Below are the band gaps of 18 crystals that contain fluorine. The values come from AM05 calculations done in Elk 10.4.9, not from measurement. We did not relax the structures with the same method: that step was done with PBEsol. The mean atomic mass is listed for reference and follows from the formula, not from any calculation. Measured band gaps are usually larger than those calculated with AM05.

```
crystal          structure  band gap (eV)  mean atomic mass (u)
Ag2F             CdI2 type           0.00                 78.25
CsF              rock salt           5.61                 75.95
Cs3RbF4              Pm-3m           5.49                 70.02
CsRbF2              P4/mmm           5.39                 64.09
BaF2              fluorite           7.06                 58.44
CsRb3F4              Pm-3m           5.40                 58.16
LuF3             ReO3 type           6.54                 57.99
RbCdF3    cubic perovskite           3.17                 50.97
NaIF2                 R-3m           2.52                 46.97
Cu2ClF              P4/mmm           0.00                 45.38
SrF2              fluorite           7.10                 41.87
AgHF2                 R-3m           1.59                 36.72
NaBrF2                R-3m           2.64                 35.22
Ca4Cl5F3             P-43m           5.23                 32.88
CaF2              fluorite           7.45                 26.02
NaClF2                R-3m           2.90                 24.11
NaF              rock salt           6.34                 20.99
Li2F             CdI2 type           0.00                 10.96
```

For NaClF2 2.90 eV, NaBrF2 2.64 eV, NaIF2 2.52 eV, where one element moves down a group, the band gap falls at every step. Sorting by the band gap does not put the mean atomic mass in any recognisable order here.